For 14 crystals of three elements, we worked out the band gap and formation energy. The method was r2SCAN, and the program was VASP 6.6.1. The table shows the values. The column with the mean atomic mass needs no calculation. The formula is enough to find it.

```json
[
  {"crystal": "Zn3GaN4", "structure": "P-43m", "mean atomic mass (u)": 40, "band gap (eV)": 0.000, "formation energy (eV/atom)": 0.2086},
  {"crystal": "Nb4WMo5", "structure": "P4/mmm", "mean atomic mass (u)": 104, "band gap (eV)": 0.000, "formation energy (eV/atom)": -0.1200},
  {"crystal": "FeNi2Pt", "structure": "Pm", "mean atomic mass (u)": 92, "band gap (eV)": 0.000, "formation energy (eV/atom)": -0.1989},
  {"crystal": "W3Mo5N8", "structure": "Pm", "mean atomic mass (u)": 71, "band gap (eV)": 0.000, "formation energy (eV/atom)": -0.4346},
  {"crystal": "CsCu4S3", "structure": "P4/mmm", "mean atomic mass (u)": 60, "band gap (eV)": 0.000, "formation energy (eV/atom)": -0.5435},
  {"crystal": "TaSeN", "structure": "P2_1/c", "mean atomic mass (u)": 91, "band gap (eV)": 0.000, "formation energy (eV/atom)": -0.8270},
  {"crystal": "Hf2As2S", "structure": "P-3m1", "mean atomic mass (u)": 108, "band gap (eV)": 0.663, "formation energy (eV/atom)": -0.9446},
  {"crystal": "GaAl3N4", "structure": "P-4m2", "mean atomic mass (u)": 26, "band gap (eV)": 3.817, "formation energy (eV/atom)": -1.4177},
  {"crystal": "YAgSe2", "structure": "P2_12_12_1", "mean atomic mass (u)": 89, "band gap (eV)": 1.572, "formation energy (eV/atom)": -1.4354},
  {"crystal": "YScN2", "structure": "Pmmn", "mean atomic mass (u)": 40, "band gap (eV)": 0.462, "formation energy (eV/atom)": -2.0663},
  {"crystal": "Ba2SO", "structure": "P4/mmm", "mean atomic mass (u)": 81, "band gap (eV)": 1.961, "formation energy (eV/atom)": -2.3930},
  {"crystal": "AlInO3", "structure": "I4/mcm", "mean atomic mass (u)": 38, "band gap (eV)": 1.349, "formation energy (eV/atom)": -2.4252},
  {"crystal": "Ti3Cd2O8", "structure": "R-3m", "mean atomic mass (u)": 38, "band gap (eV)": 2.237, "formation energy (eV/atom)": -2.6351},
  {"crystal": "TiSiO4", "structure": "F-43m", "mean atomic mass (u)": 23, "band gap (eV)": 4.561, "formation energy (eV/atom)": -3.1084}
]
```

Crystals with a larger band gap mostly have a lower formation energy. This is a trend, not a strict rule. GaAl3N4 and AlInO3 go against this trend. The band gap of GaAl3N4 is larger (3.817 eV against 1.349 eV). But its formation energy is higher (-1.4177 eV/atom against -2.4252 eV/atom). 4 crystals in the table contain oxygen. Their mean band gap is 2.527 eV. The other crystals have a mean band gap of 0.651 eV.